Computed density of states near the Fermi level and work function for a set of films with (11-20) faces

What follows is a table of density of states near the Fermi level and work function for 10 films with (11-20) faces, computed with SIESTA at the PBE level. The crystal structures used here had already been relaxed with PBEsol before these calculations were run.

```
crystal,crystal structure,film,DOS within 0.2 eV of the Fermi level (states/eV per atom),work function (eV)
Sc4CdPb(11-20),P-6m2,7.5 Å,1.59,3.1
Mg4GaBi(11-20),R-3m,7.0 Å,0.49,3.5
TaWC(11-20),P3m1,7.7 Å,0.70,3.6
Ti(11-20),P6/mmm,9.0 Å,1.46,3.8
CoAg(11-20),R-3m,5.3 Å,1.14,4.0
In3NiPd(11-20),P3m1,4.4 Å,0.52,4.1
Ge3C(11-20),R3m,7.2 Å,0.24,4.2
CoCuSi4(11-20),R-3m,7.7 Å,0.31,4.5
ZnPtAs2(11-20),R3m,8.0 Å,0.33,4.6
GaAl3As4(11-20),P-3m1,3.7 Å,0.31,5.4
```

Looking at the density of states near the Fermi level and the work function side by side, one tends to fall as the other rises: a higher density of states near the Fermi level mostly comes with a smaller work function. One departure from this trend is CoAg(11-20): its density of states near the Fermi level of 1.14 states/eV per atom is higher than that of Mg4GaBi(11-20) (0.49 states/eV per atom), yet its work function, 4.0 eV, is larger than the 3.5 eV of Mg4GaBi(11-20). The same kind of departure appears when ZnPtAs2(11-20) is compared with Ge3C(11-20). The density of states near the Fermi level of ZnPtAs2(11-20) is higher, at 0.33 states/eV per atom versus 0.24 states/eV per atom, while its work function is larger, at 4.6 eV versus 4.2 eV.